This table gathers calculated values of band gap and formation energy for 17 crystals that contain magnesium. The calculations used PBEsol and were run in SIESTA. The mean atomic mass is set by the formula, not by the calculations.

| crystal | mean atomic mass (u) | band gap (eV) | formation energy (eV/atom) |
|---|---|---|---|
| Li4Mg2SiGeO8 (Pm) | 19.07 | 4.166 | -2.4339 |
| MgO (Pm-3n) | 20.15 | 2.831 | -2.6071 |
| MgSe (NiAs type) | 51.64 | 2.328 | -1.2953 |
| MgSnO3 (Pnma) | 38.20 | 2.056 | -2.0844 |
| MgZn3Se2S2 (P3m1) | 55.31 | 1.788 | -0.8876 |
| MgSnO3 (Cm) | 38.20 | 1.471 | -2.1470 |
| MgZn5Se6 (P3m1) | 68.75 | 1.457 | -0.6946 |
| Mg3Cd2O5 (Immm) | 37.77 | 1.370 | -2.2337 |
| MgZn5O6 (Cm) | 37.27 | 1.235 | -1.8325 |
| MgSiP2 (I-42d) | 28.58 | 1.178 | -0.4009 |
| Mg2Pt3O8 (P6_3mc) | 58.60 | 1.013 | -1.3136 |
| MgHf3N4 (Pm-3m) | 76.98 | 0.000 | -2.0398 |
| LiMgPtSn (F-43m) | 86.26 | 0.000 | -0.6782 |
| MgNb3 (Cu3Au type) | 75.76 | 0.000 | 0.3005 |
| MgSiP2 (R-3m) | 28.58 | 0.000 | -0.2793 |
| Mg3Pd (Cu3Au type) | 44.83 | 0.000 | -0.3371 |
| Mg4InSb (R-3m) | 55.63 | 0.000 | -0.1452 |

The 7 crystals that contain oxygen have a mean band gap of 2.020 eV, compared with 0.675 eV for the rest. The formation energy and the band gap broadly move in opposite directions: where the formation energy is higher, the band gap is mostly smaller. An exception appears for MgSe and Mg3Cd2O5, where MgSe has the higher formation energy (-1.2953 eV/atom against -2.2337 eV/atom) but a larger band gap (2.328 eV against 1.370 eV).

Calculations of this kind do not show whether all of these crystals can be made, and some of them exist only on paper.